Crystals of space group P-62m: density, volume per atom and density of states near the Fermi level from calculations

What you see in the table are the density, volume per atom and density of states near the Fermi level of 13 crystals of space group P-62m, calculated with LAK using VASP. The mean atomic mass is not a calculated result. It follows directly from the formula.

| crystal | density (g/cm³) | mean atomic mass (u) | volume per atom (Å³) | DOS within 0.2 eV of the Fermi level (states/eV per atom) |
|---|---|---|---|---|
| TaN | 13.86 | 97.48 | 11.677 | 0.08 |
| ScTa5 | 13.06 | 158.28 | 20.126 | 0.98 |
| Ta2CrN3 | 11.33 | 75.99 | 11.140 | 0.23 |
| ScHf5 | 11.01 | 156.23 | 23.565 | 0.59 |
| HfRhSi | 10.71 | 103.16 | 15.996 | 0.50 |
| TaAs | 10.34 | 127.94 | 20.539 | 0.32 |
| TaP | 9.62 | 105.96 | 18.297 | 0.31 |
| Al2Ir | 9.37 | 82.06 | 14.542 | 0.22 |
| ScRuGe | 7.26 | 72.89 | 16.676 | 0.22 |
| Al2Pd | 5.79 | 53.46 | 15.322 | 0.32 |
| YAlNi | 5.17 | 58.19 | 18.699 | 0.72 |
| Al2Ni | 4.68 | 37.55 | 13.310 | 0.36 |
| Si | 3.44 | 28.09 | 13.560 | 0.41 |

The density is highest for TaN (13.86 g/cm³) and lowest for Si (3.44 g/cm³). The mean atomic mass and the density mostly go up together here. Where the mean atomic mass is higher, the density is usually higher too. One pair that breaks the pattern is TaP and Ta2CrN3. The mean atomic mass of TaP is 105.96 u and that of Ta2CrN3 is 75.99 u, yet the density of TaP, 9.62 g/cm³, is lower than the 11.33 g/cm³ of Ta2CrN3. You might expect TaP to be denser than Ta2CrN3, given its heavier atoms. But they take up more room, 18.297 Å³ per atom compared with 11.140 Å³, and since density is mean atomic mass over volume per atom, this decides it. Comparing ScHf5 with TaN likewise goes against the trend. With 156.23 u, ScHf5 has a higher mean atomic mass than TaN at 97.48 u, but ScHf5 ends up with a density of 11.01 g/cm³, which is lower than the 13.86 g/cm³ we get for TaN. The volume per atom of ScHf5 is 23.565 Å³, against 11.677 Å³ for TaN. That is why ScHf5 is less dense even though its atoms are heavier, since density is mean atomic mass divided by volume per atom. A quick split helps here: the 5 crystals that contain tantalum come to 11.64 g/cm³ in mean density, the others to 7.18 g/cm³.